**Computed minimum direct gap, lattice parameter c and formation energy of crystals of space group Pna2_1 that contain nitrogen**

Scope: 10 crystals of space group Pna2_1 that contain nitrogen. Quantities: minimum direct gap, lattice parameter c and formation energy. All were calculated with PBE in VASP 6.6.1.

```
crystal	minimum direct gap (eV)	c (Å)	formation energy (eV/atom)
ScBN2	1.894	4.64	-1.13
BeSiN2	5.298	4.70	-1.23
MgSiN2	4.405	5.03	-1.19
ScAlN2	3.060	5.04	-1.50
ZnSiN2	3.485	5.07	-0.78
MgGeN2	2.635	5.22	-0.59
ScGaN2	3.268	5.23	-1.02
InAlN2	1.516	5.41	-0.64
GaInN2	0.510	5.51	-0.17
ScInN2	2.127	5.58	-0.78
```

- In most cases, a larger lattice parameter c goes with a higher formation energy.
- Compare ScAlN2 and ScBN2. Lattice parameter c: 5.04 Å and 4.64 Å. Formation energy: -1.50 eV/atom and -1.13 eV/atom. So ScAlN2 has the larger lattice parameter c but the lower formation energy.
- The same kind of exception occurs for ScInN2 and MgGeN2. ScInN2 has the larger lattice parameter c, 5.58 Å compared with 5.22 Å. Its formation energy, however, is lower, -0.78 eV/atom compared with -0.59 eV/atom.
- The lattice parameter c ranges from 4.64 Å for ScBN2 to 5.58 Å for ScInN2.
- Going down the group, with all else fixed, the lattice parameter c grows steadily: ScBN2 4.64 Å, ScAlN2 5.04 Å, ScGaN2 5.23 Å, ScInN2 5.58 Å.
- The lattice parameter c of ScAlN2 is 5.04 Å, close to the 5.07 Å of ZnSiN2. The formation energy is not close: -1.50 eV/atom for ScAlN2, -0.78 eV/atom for ZnSiN2.